### Values of work function, surface energy and mean nearest-neighbour distance in films with (11-20) faces

Here we report calculated work function, surface energy and mean nearest-neighbour distance for 10 films with (11-20) faces. All values come from PBEsol calculations run in VASP.

```
crystal          crystal structure    film  work function (eV)  surface energy (J/m²)  mean nearest-neighbour distance (Å)
HfTa(11-20)                   R-3m   6.1 Å               3.418                  2.037                               2.8078
V2AlC(11-20)              P6_3/mmc   5.8 Å               4.007                  3.127                               2.1156
HfMoN2(11-20)                P-6m2   8.8 Å               4.059                  2.387                               2.1055
TaC(11-20)                 WC type  10.6 Å               4.122                  2.852                               2.1717
AlCo(11-20)                WC type   6.8 Å               4.264                  2.260                               2.3765
CuAgAuSn(11-20)               P3m1   4.2 Å               4.435                  0.848                               2.5646
Al3Ir(11-20)                  R-3m   4.3 Å               4.500                  1.722                               2.5864
LiMoC2(11-20)                 R-3m   4.6 Å               4.772                  1.786                               2.0289
AuPd(11-20)                   R-3m   8.5 Å               5.160                  1.662                               2.7385
B3PN2(11-20)                  P3m1   4.1 Å               5.277                  1.229                               1.5639
```

As a rule, though not a strict one, the work function decreases as the surface energy increases. TaC(11-20) and HfTa(11-20) run against this pattern. TaC(11-20) has the higher surface energy (2.852 J/m² vs. 2.037 J/m²), and still its work function, 4.122 eV, is larger than the 3.418 eV found for HfTa(11-20).

A second exception is LiMoC2(11-20), which has a higher surface energy than CuAgAuSn(11-20) (1.786 J/m² against 0.848 J/m²), yet its work function is larger than that of CuAgAuSn(11-20) (4.772 eV against 4.435 eV). At the top end of the surface energy values sits V2AlC(11-20) with 3.127 J/m². At the bottom end is CuAgAuSn(11-20) with 0.848 J/m². Of the crystals listed, 3 contain carbon. Their surface energy averages 2.588 J/m², against 1.735 J/m² for the remaining ones.